**A table of crystals of four elements with their maximum zone-centre phonon frequency without LO shift, Poisson's ratio, density and minimum optical phonon frequency**

Calculations with MACE-MPA-0 in MACE give the maximum zone-centre phonon frequency without LO shift, Poisson's ratio, density and minimum optical phonon frequency for the 12 crystals of four elements in the table below.

```
crystal     structure  max. phonon at Γ, no LO shift (cm⁻¹)  Poisson's ratio  density (g/cm³)  min. optical phonon at Γ (cm⁻¹)
Hf2TiNb2N5       Immm                                577.20           0.3272             9.95                            -57.4
AuPdSn6Bi2         C2                                127.88           0.4066             8.95                             28.7
YBiTeO2          I4mm                                423.14           0.3237             7.51                             55.0
SrMgCuBi2        P3m1                                239.47           0.4253             6.55                             34.7
ZnHgSeS           R3m                                272.17           0.3372             6.18                             36.3
Ba2TiSiO6       Fm-3m                                655.95           0.2400             6.15                            -62.1
ScTi2BiO6          R3                                484.11           0.3747             6.13                             80.4
CaZn2AsP         P3m1                                249.98           0.2758             4.48                             76.4
Mg2ZrTiO6          R3                                666.48           0.2793             4.16                            186.5
KLaZnH6          P3m1                               1291.27           0.2056             4.10                            113.2
Al5GaAs3N3       P3m1                                725.62           0.3461             4.07                             46.4
Sc2TiAlO6         R32                                754.86           0.3615             3.71                           -212.9
```

If we compare two crystals, the one with the higher density will in most cases have the lower maximum zone-centre phonon frequency without LO shift. Hf2TiNb2N5 and CaZn2AsP go against this. Although Hf2TiNb2N5 has the higher density of the two (9.95 g/cm³ and 4.48 g/cm³), its maximum zone-centre phonon frequency without LO shift of 577.20 cm⁻¹ is higher than the 249.98 cm⁻¹ of CaZn2AsP. Take KLaZnH6 and Al5GaAs3N3: their densities (4.10 g/cm³ and 4.07 g/cm³) are close, while their maximum zone-centre phonon frequencies without LO shift (1291.27 cm⁻¹ and 725.62 cm⁻¹) are clearly apart. Averaged over the 4 crystals that contain bismuth, the density is 7.29 g/cm³, compared with 5.35 g/cm³ for the remaining crystals. The density is highest for Hf2TiNb2N5, at 9.95 g/cm³, and lowest for Sc2TiAlO6, at 3.71 g/cm³. The table lists the phonon frequencies of the structure. Any frequency shown with a minus sign is in fact imaginary, and its presence means that this form of the structure is not stable.